Below are 10 crystals of space group P-6m2 that contain sulfur with their formation energy, lattice parameter a and density, as calculated using the unnamed code with rVV10. The mean atomic mass is not a calculated result. It follows directly from the formula.

```
crystal    formation energy (eV/atom)  a (Å)  mean atomic mass (u)  density (g/cm³)
W3SnSe4S4                      -0.485   3.26                    93            7.307
HgPbS2                         -0.171   4.22                   118            5.937
GaTlSeS                        -0.353   3.93                    96            5.886
GaHgSeS                        -0.229   4.14                    95            5.706
CrWS4                          -0.817   3.16                    61            5.692
HfMoS4                         -1.149   3.39                    67            5.449
ZnPbS2                         -0.525   3.93                    84            4.940
GaAgSeS                        -0.139   3.95                    72            4.722
NbRuS4                         -0.722   3.36                    54            4.663
CrMoS4                         -0.852   3.15                    46            4.332
```

Where lattice parameter a is larger, formation energy is usually higher too. Against the tendency, HfMoS4 shows a larger lattice parameter a than W3SnSe4S4 (3.39 Å vs. 3.26 Å), while its formation energy is lower (-1.149 eV/atom vs. -0.485 eV/atom).